Using LDA as implemented in SIESTA, we computed the density of states near the Fermi level, work function and surface energy of 13 films that contain copper. The table below summarizes these values.

```
crystal        crystal structure    film  DOS within 0.2 eV of the Fermi level (states/eV per atom)  work function (eV)  surface energy (J/m²)
Li2CuO2(010)                Immm   3.6 Å                                                       0.13                3.24                    0.9
Cu2GeSe3(010)               Imm2   5.9 Å                                                       0.21                5.04                    0.6
Cu3Au(111)            Cu3Au type   8.6 Å                                                       0.26                5.18                    1.9
Cu2AgSn(010)              P2_1/m   6.5 Å                                                       0.31                4.71                    1.3
Cu4Pt(10-11)                R-3m   6.7 Å                                                       0.40                4.96                    2.5
MgCuO2(001)             I4_1/amd   9.1 Å                                                       0.40                4.91                    0.8
AlCu(010)                   C2/m   4.0 Å                                                       0.42                4.69                    1.7
Cu2AuSn3(100)               C2/m  10.9 Å                                                       0.43                4.45                    1.1
Al4CuRu(100)                I422   9.0 Å                                                       0.58                4.28                    2.0
CuO(101)                P4_2/mmc  12.6 Å                                                       0.58                5.77                    1.1
Ni2Cu5(001)                 C2/m  14.9 Å                                                       0.60                4.84                    2.8
TiCu(001)                 P4/nmm  11.7 Å                                                       1.06                3.55                    3.1
CoCu(11-20)              WC type   6.1 Å                                                       1.17                4.65                    2.9
```

Among these crystals, TiCu(001) has the highest surface energy at 3.1 J/m², while Cu2GeSe3(010) has the lowest at 0.6 J/m². There is a broad tendency for the surface energy to be higher in crystals whose density of states near the Fermi level is higher. Compare CuO(101) with Cu4Pt(10-11). The density of states near the Fermi level is higher for CuO(101) (0.58 states/eV per atom against 0.40 states/eV per atom), but the surface energy of CuO(101) is lower (1.1 J/m² against 2.5 J/m²). For the 3 crystals that contain oxygen, the mean surface energy comes to 0.9 J/m², against 2.0 J/m² for all others.